The table lists the mean nearest-neighbour distance, longitudinal speed of sound and Debye temperature of 13 crystals that contain scandium. We calculate all values with vdW-DF-cx in SIESTA 5.4.2.

```
crystal        structure  mean nearest-neighbour distance (Å)  longitudinal speed of sound (km/s)  elastic Debye temperature (K)
ScN            rock salt                               2.2412                                9.90                          902.9
Sc2AlGaN4         P4/mmm                               2.1449                                9.27                          859.1
Sc2AlInN4         P4/mmm                               2.1165                                8.37                          746.8
ScAl3         Cu3Au type                               2.8990                                7.76                          614.6
ScInN2              R-3m                               2.2736                                7.22                          594.6
Sc2AlN3            I-4m2                               2.0197                                8.26                          562.2
CuScO2              R-3m                               1.9084                                6.70                          453.0
ScPdP       half-Heusler                               2.5800                                5.68                          348.1
ScGa3         Cu3Au type                               2.8890                                4.72                          337.6
Sc2GaInS6             R3                               2.4890                                5.66                          328.7
ScPdAs      half-Heusler                               2.6388                                4.95                          305.1
Sc2GaInSe6            R3                               2.6260                                4.36                          239.5
ScIn3         Cu3Au type                               3.1681                                3.68                          224.9
```

A higher Debye temperature mostly goes with a higher longitudinal speed of sound in this set. ScAl3 and Sc2AlN3 illustrate a departure: the Debye temperature is 614.6 K for ScAl3 and 562.2 K for Sc2AlN3, but the longitudinal speed of sound of ScAl3 (7.76 km/s) is lower than that of Sc2AlN3 (8.26 km/s). The series ScAl3 7.76 km/s, ScGa3 4.72 km/s, ScIn3 3.68 km/s differs in one element only, taken down a group, and shows a longitudinal speed of sound that falls throughout. Of all entries, ScN shows the highest longitudinal speed of sound, at 9.90 km/s, while ScIn3 shows the lowest longitudinal speed of sound, at 3.68 km/s.